**Table of substitution energy, gap between filled and empty levels and change in volume per atom for selenium-doped crystals that contain sulfur**

Below are the substitution energy, gap between filled and empty levels and change in volume per atom of 8 selenium-doped crystals that contain sulfur. All values were calculated with PBEsol using Quantum ESPRESSO.

```
crystal     crystal structure                      defect  substitution energy (eV)  gap between filled and empty levels (eV)  change in volume (%)
SbAsTe2S                  R3m  Se-doped, cell of 35 atoms                     -0.05                                      0.00                  0.75
Pb2TeS                   R-3m  Se-doped, cell of 28 atoms                      0.03                                      0.39                  0.72
CdS               zinc blende  Se-doped, cell of 32 atoms                      0.17                                      0.93                  0.73
VTl3S4                  I-43m  Se-doped, cell of 32 atoms                      0.22                                      1.75                  0.55
CoAsS                   P2_13  Se-doped, cell of 24 atoms                      0.46                                      0.00                  0.45
Zr3HfSi4S4               I4mm  Se-doped, cell of 24 atoms                      0.62                                      0.00                  1.07
Tl3AsS3                   R3m  Se-doped, cell of 28 atoms                      1.32                                      0.00                 -0.71
Be5SO4                    R3m  Se-doped, cell of 40 atoms                      1.95                                      0.27                  1.24
```

The mean gap between filled and empty levels is 0.00 eV among the 3 crystals that contain arsenic and 0.67 eV among those that don't. The substitution energy and the gap between filled and empty levels don't seem to be connected in any clear way here.

The defect energies are for neutral defects, with atoms exchanged with the pure elements.